### Tungsten-doped crystals: change in volume per atom and distance to the site's neighbours

VASP 6.6.1 calculations with PBEsol gave the change in volume per atom and distance to the site's neighbours of the 9 tungsten-doped crystals in the table.

```
crystal	crystal structure	defect	change in volume (%)	mean distance to neighbours (Å)
ZrV2	cubic Laves	W-doped, cell of 24 atoms	-1.66	2.964
TiCo	CsCl type	W-doped, cell of 32 atoms	0.13	2.592
HfTi3C3N	R3m	W-doped, cell of 32 atoms	-0.05	2.165
Hf2Mo2C3	R3m	W-doped, cell of 28 atoms	0.01	2.115
TiH	rock salt	W-doped, cell of 32 atoms	-0.22	2.004
VGaC2	R3m	W-doped, cell of 28 atoms	1.14	1.973
TiO2	P4_2/mnm	W-doped, cell of 24 atoms	1.52	1.948
HfTi2VO8	Pm	W-doped, cell of 24 atoms	2.81	1.905
Ba3Mn2O8	R-3m	W-doped, cell of 26 atoms	3.11	1.787
```

Sorting by change in volume per atom roughly reverses the order by distance to the site's neighbours, with smaller distances to the site's neighbours mostly among crystals of larger change in volume per atom. An exception: W-doped TiCo has a larger change in volume per atom than W-doped TiH (0.13 % against −0.22 %), yet its distance to the site's neighbours is larger (2.592 Å against 2.004 Å).

Averaged over the 3 crystals that contain oxygen, the distance to the site's neighbours is 1.880 Å, against 2.302 Å for the rest. Of all entries, W-doped ZrV2 reaches the largest distance to the site's neighbours, 2.964 Å, while W-doped Ba3Mn2O8 has the smallest distance to the site's neighbours, 1.787 Å.